Listed are 7 crystals of space group Imm2 with their band gap, volume per atom and density, as calculated with TM in VASP. Unlike the other columns, the mean atomic mass comes from the formula alone.

```
crystal    band gap (eV)  volume per atom (Å³)  mean atomic mass (u)  density (g/cm³)
AlB2N3               3.0                 7.243                 15.10              3.5
Al2GaAs2P            1.4                21.729                 50.75              3.9
Al2GaSb2P            0.6                25.634                 66.36              4.3
AlGa2N3              2.5                11.099                 34.74              5.2
Al2GaBi2P            0.0                27.228                 95.44              5.8
ZrTiNbN3             0.0                10.766                 45.67              7.0
ZrHfTiN3             0.0                11.085                 59.93              9.0
```

A larger band gap generally goes with a lower density in this set. AlGa2N3 departs from this. Its band gap is larger than that of Al2GaAs2P (2.5 eV against 1.4 eV), yet its density is higher (5.2 g/cm³ against 3.9 g/cm³).